Comparing crystals that contain arsenic by band gap and density

In this example, the unnamed code and PBE were used to calculate the band gap and density for 6 crystals that contain arsenic, and the results are collected in the table below.

| crystal | band gap (eV) | density (g/cm³) |
|---|---|---|
| GaAlAs2 (P-4m2) | 0.86 | 4.33 |
| Si5As3 (P-31m) | 0.72 | 3.40 |
| Ba3As2 (P-3m1) | 0.40 | 4.85 |
| AsI (CsCl type) | 0.00 | 6.45 |
| AlAs5 (P6/mmm) | 0.00 | 5.21 |
| In3SbAs2 (P3m1) | 0.00 | 5.35 |

One trend stands out: when the density is higher, the band gap is in most cases smaller. Exceptions do occur, such as GaAlAs2 compared with Si5As3. With 4.33 g/cm³ against 3.40 g/cm³, GaAlAs2 has the higher density, but its band gap (0.86 eV) is larger than that of Si5As3 (0.72 eV).